### Minimum optical phonon frequency, mean nearest-neighbour distance and maximum zone-centre phonon frequency without LO shift calculated for crystals that contain zirconium

Using SevenNet, we computed the minimum optical phonon frequency, mean nearest-neighbour distance and maximum zone-centre phonon frequency without LO shift of 13 crystals that contain zirconium at the SevenNet-0 level. The results are listed in the table.

\begin{tabular}{lrrr}
\hline
crystal & min. optical phonon at Γ (cm⁻¹) & mean nearest-neighbour distance (Å) & max. phonon at Γ, no LO shift (cm⁻¹) \\
\hline
SrSc2ZrO6 (P4/mmm) & -298.0 & 2.15 & 795.3 \\
Sr3ZrTi2O9 (P4/mmm) & -220.5 & 2.15 & 753.1 \\
ZrTi2PbO6 (R32) & -205.4 & 2.06 & 584.5 \\
Zr2TiPb3O9 (Amm2) & -167.0 & 2.08 & 744.1 \\
Ca3ZrHf2O9 (P4/mmm) & -157.9 & 2.22 & 827.2 \\
Zr3CrMo2N6 (P3m1) & -95.7 & 2.19 & 632.7 \\
BaSrZrSnO6 (Pmmm) & -76.8 & 2.26 & 742.3 \\
Sr3Zr2HfO9 (P4/mmm) & -68.4 & 2.25 & 783.0 \\
ZrS2 (Fd-3m) & 49.4 & 2.58 & 320.3 \\
Zr3GeO8 (Pmmm) & 57.7 & 2.05 & 797.9 \\
Zr3HfS8 (P-42m) & 73.3 & 2.58 & 337.5 \\
ZrNbSi4 (P2/c) & 83.1 & 2.61 & 336.6 \\
ZrTi2MoSi8 (C222) & 107.1 & 2.56 & 343.8 \\
\hline
\end{tabular}

In general, the mean nearest-neighbour distance increases with the minimum optical phonon frequency, so that a higher minimum optical phonon frequency mostly goes along with a larger mean nearest-neighbour distance. This trend is not without exceptions. Zr3GeO8 has a higher minimum optical phonon frequency than Ca3ZrHf2O9 (57.7 cm⁻¹ against -157.9 cm⁻¹), yet its mean nearest-neighbour distance is smaller (2.05 Å against 2.22 Å). The highest minimum optical phonon frequency in the table belongs to ZrTi2MoSi8 (107.1 cm⁻¹) and the lowest minimum optical phonon frequency to SrSc2ZrO6 (-298.0 cm⁻¹).

The phonon frequencies listed in the table follow the usual convention, in which an imaginary frequency is reported as a negative number. Any such value implies that the structure is unstable in this form. The calculations leave open whether all of the crystals considered can be made, as some of them exist only on paper.